### Elastic constant C33, mean nearest-neighbour distance, longitudinal speed of sound and elastic constant C11 of crystals of space group I-42d

Here we look at 15 crystals of space group I-42d. For each one, the elastic constant C33, mean nearest-neighbour distance, longitudinal speed of sound and elastic constant C11 were computed with MACE-MPA-0, using MACE, and the results are collected in the table.

| crystal | C33 (GPa) | mean nearest-neighbour distance (Å) | longitudinal speed of sound (km/s) | C11 (GPa) |
|---|---|---|---|---|
| Al2CS | 160.63 | 2.0579 | 8.4 | 168.40 |
| MgGeN2 | 172.53 | 1.9453 | 7.7 | 221.91 |
| LiBS2 | 97.51 | 2.0655 | 7.6 | 140.91 |
| Al2TeC | 94.13 | 2.1825 | 5.7 | 137.08 |
| SiO2 | 86.52 | 1.6251 | 5.6 | 89.43 |
| LiGaS2 | 63.44 | 2.3451 | 5.2 | 68.07 |
| CuSnP2 | 88.98 | 2.3578 | 4.5 | 80.06 |
| AgGaS2 | 66.54 | 2.3818 | 4.3 | 72.75 |
| ZnSnAs2 | 79.89 | 2.5333 | 4.2 | 81.59 |
| Cd2GeO4 | 97.76 | 1.9137 | 4.1 | 97.19 |
| GeO2 | 51.64 | 1.7671 | 3.9 | 63.00 |
| Ga2GeSe | 55.25 | 2.4793 | 3.8 | 61.11 |
| GeS2 | 41.90 | 2.2525 | 3.7 | 43.08 |
| SnO2 | 26.88 | 1.9698 | 3.1 | 43.88 |
| ZnCl2 | 14.79 | 2.3060 | 2.3 | 13.00 |

Sort the rows by elastic constant C33 and the elastic constant C11 mostly climbs along with it, so a higher elastic constant C33 usually means a higher elastic constant C11. The trend breaks for CuSnP2 and SiO2: CuSnP2 has a higher elastic constant C33 (88.98 GPa, against 86.52 GPa for SiO2), but the elastic constant C11 of CuSnP2 is lower, at 80.06 GPa against 89.43 GPa. The highest elastic constant C11 belongs to MgGeN2 (221.91 GPa), the lowest to ZnCl2 (13.00 GPa).